SIESTA 5.4.2 was used with PBEsol for all entries. The table holds work function and surface energy. It covers 9 films that contain germanium.

```
crystal,crystal structure,film,work function (eV),surface energy (J/m²)
ZrAgGe(001),I4/mmm,21.5 Å,3.244,1.72
Si3Ge3SnC(010),Cm,5.8 Å,4.748,1.12
Ti2SiGe3(001),P2/c,8.7 Å,3.831,1.82
Ni3Ge2(11-20),P-6m2,3.9 Å,4.645,1.61
NiGe(110),Pnma,5.8 Å,4.396,1.93
GeSn(10-10),NiAs type,13.3 Å,4.152,0.47
GeSb2Te4(10-11),R-3m,11.0 Å,4.378,0.41
Ta2NbSi2Ge4(001),C222,6.7 Å,4.143,2.10
Ni2SiGe(010),Pmn2_1,10.5 Å,4.541,2.06
```

The top value of the work function belongs to Si3Ge3SnC(010): 4.748 eV. The bottom value belongs to ZrAgGe(001): 3.244 eV. Compare the work function with the surface energy. No clear pattern appears. Compare NiGe(110) with GeSb2Te4(10-11). The work function is almost equal, 4.396 eV against 4.378 eV. The surface energy is not: 1.93 J/m² against 0.41 J/m². The mean work function is 4.527 eV for the 3 crystals that contain nickel. It is 4.083 eV for the remaining ones.